# Density of states near the Fermi level, mean nearest-neighbour distance and surface energy across films that contain germanium

This table covers 14 films that contain germanium. It shows density of states near the Fermi level, mean nearest-neighbour distance and surface energy. These were computed with PBE, using CP2K 2026.2.

```
crystal        crystal structure    film  DOS within 0.2 eV of the Fermi level (states/eV per atom)  mean nearest-neighbour distance (Å)  surface energy (J/m²)
NiSiGe(110)         half-Heusler   7.8 Å                                                       0.28                                2.391                   0.87
NiPdSiGe(110)               Pmm2   4.6 Å                                                       0.31                                2.452                   0.76
CaSiGe(11-20)                R3m   7.8 Å                                                       0.36                                2.612                   0.93
PtGe(001)                   Pnma   9.1 Å                                                       0.47                                2.521                   1.11
PtGe2(100)                  Pnnm  11.7 Å                                                       0.51                                2.493                   1.46
SrAlGe(11-20)              P-6m2   8.7 Å                                                       0.51                                2.802                   0.78
PdPtGe2(100)              Pmn2_1   9.1 Å                                                       0.52                                2.503                   1.17
TaGe2(0001)               P6_222   4.5 Å                                                       0.61                                2.649                   1.55
SiGe2C(11-20)               P3m1   5.4 Å                                                       0.62                                2.084                   0.88
TaSiGe(0001)              P3_212  11.1 Å                                                       0.65                                2.593                   2.04
Ni2SiGe(010)              Pmc2_1   5.7 Å                                                       0.66                                2.286                   1.90
CoNiSiGe(100)               P2_1   4.5 Å                                                       0.69                                2.360                   0.95
TiGe2(001)                  Fddd  11.0 Å                                                       0.77                                2.641                   1.52
NiIrGe(001)               P4/nmm  12.2 Å                                                       0.97                                2.479                   1.55
```

The highest surface energy in the table belongs to TaSiGe(0001). The lowest belongs to NiPdSiGe(110). Crystals with a higher surface energy mostly have a higher density of states near the Fermi level as well. Compare TaGe2(0001) with CoNiSiGe(100). TaGe2(0001) has the higher surface energy: 1.55 J/m² against 0.95 J/m². Its density of states near the Fermi level is lower, though: 0.61 states/eV per atom against 0.69 states/eV per atom. PtGe2(100) and SiGe2C(11-20) are another exception. The surface energy of PtGe2(100) is higher, 1.46 J/m² against 0.88 J/m². Yet its density of states near the Fermi level is lower: 0.51 states/eV per atom against 0.62 states/eV per atom. Compare NiSiGe(110) and SiGe2C(11-20). The surface energy is almost equal (0.87 J/m², 0.88 J/m²). The density of states near the Fermi level is not (0.28 states/eV per atom, 0.62 states/eV per atom).